Here 8 films with (110) faces are set side by side by their band gap and ionisation energy. Every value was computed with PBE+D3(BJ) using GPAW. Before these calculations, the crystal structures had been relaxed with a different method, PBE.

<table>
<tr><th>crystal</th><th>crystal structure</th><th>film</th><th>band gap (eV)</th><th>ionisation energy (eV)</th></tr>
<tr><td>InP(110)</td><td>zinc blende</td><td>10.5 Å</td><td>1.05</td><td>5.19</td></tr>
<tr><td>LiCuH2(110)</td><td>I-42d</td><td>9.0 Å</td><td>1.64</td><td>4.21</td></tr>
<tr><td>SiC(110)</td><td>zinc blende</td><td>10.8 Å, H-capped</td><td>1.81</td><td>5.08</td></tr>
<tr><td>SiO2(110)</td><td>C222_1</td><td>13.2 Å</td><td>1.62</td><td>6.50</td></tr>
<tr><td>AlSb(110)</td><td>zinc blende</td><td>13.2 Å</td><td>0.72</td><td>4.84</td></tr>
<tr><td>LiZnP(110)</td><td>half-Heusler</td><td>6.1 Å</td><td>0.81</td><td>4.28</td></tr>
<tr><td>BAs(110)</td><td>zinc blende</td><td>15.3 Å</td><td>0.37</td><td>4.95</td></tr>
<tr><td>HgSe(110)</td><td>zinc blende</td><td>4.4 Å</td><td>1.15</td><td>5.41</td></tr>
</table>

The largest band gap in the table belongs to SiC(110), at 1.81 eV, while BAs(110) sits at the other end with 0.37 eV. The ionisation energy and the band gap show no clear connection in this table. Close as LiCuH2(110) and LiZnP(110) are in ionisation energy (4.21 eV and 4.28 eV), they stand well apart in band gap: 1.64 eV for LiCuH2(110), 0.81 eV for LiZnP(110).